Using r2SCAN in VASP, the Fermi velocity and mean nearest-neighbour distance were calculated for 9 crystals that contain rhodium, and the results are tabulated below. Mean atomic masses are given for reference and follow from the formulae.

<table>
<tr><th>crystal</th><th>mean atomic mass (u)</th><th>mean Fermi velocity (×10⁵ m/s)</th><th>mean nearest-neighbour distance (Å)</th></tr>
<tr><td>RhGe (zinc blende)</td><td>87.8</td><td>8.8</td><td>2.3624</td></tr>
<tr><td>Li2GaRh (F-43m)</td><td>46.6</td><td>8.2</td><td>2.5750</td></tr>
<tr><td>Ti3Rh (Cu3Au type)</td><td>61.6</td><td>2.6</td><td>2.8247</td></tr>
<tr><td>Rh2IrSn (I4/mmm)</td><td>129.2</td><td>2.3</td><td>2.7702</td></tr>
<tr><td>CdRh (NiAs type)</td><td>107.7</td><td>5.6</td><td>2.6050</td></tr>
<tr><td>CuRh (Cmmm)</td><td>83.2</td><td>3.7</td><td>2.5547</td></tr>
<tr><td>VRh (P4/mmm)</td><td>76.9</td><td>4.5</td><td>2.6471</td></tr>
<tr><td>TiRh3 (Cu3Au type)</td><td>89.1</td><td>4.3</td><td>2.7052</td></tr>
<tr><td>RhRu (C2/m)</td><td>102.0</td><td>4.3</td><td>2.6436</td></tr>
</table>

Where the Fermi velocity is higher, the mean nearest-neighbour distance is mostly smaller. For VRh and CuRh the order is different: VRh has the higher Fermi velocity (4.5 ×10⁵ m/s versus 3.7 ×10⁵ m/s), while its mean nearest-neighbour distance (2.6471 Å) is larger than that of CuRh (2.5547 Å).